### Crystals that contain oxygen: minimum direct gaps

We compute the minimum direct gaps of 8 crystals that contain oxygen with mBJ, using VASP, and collect the results in the table. A relaxation with PBEsol precedes these calculations and fixes the structures. The formula alone fixes the mean atomic mass, so the calculations do not affect it.

| crystal | structure | minimum direct gap (eV) | mean atomic mass (u) |
|---|---|---|---|
| ZrTiO4 | P-4m2 | 3.447 | 33.85 |
| Hf3SnPb2O9 | P4/mmm | 3.106 | 80.84 |
| ScInO3 | R3m | 4.263 | 41.55 |
| SiGe3O8 | P2/m | 4.075 | 31.16 |
| Na2TaNO6 | R32 | 4.433 | 33.69 |
| SiGeSn2O8 | C2 | 4.809 | 38.84 |
| LuPO4 | P2_1/c | 8.195 | 44.99 |
| Y2GaInO6 | P-6m2 | 4.515 | 45.83 |

The mean atomic mass does not follow the minimum direct gap in any clear way here. The minimum direct gap reaches its maximum for LuPO4 (8.195 eV) and its minimum for Hf3SnPb2O9 (3.106 eV).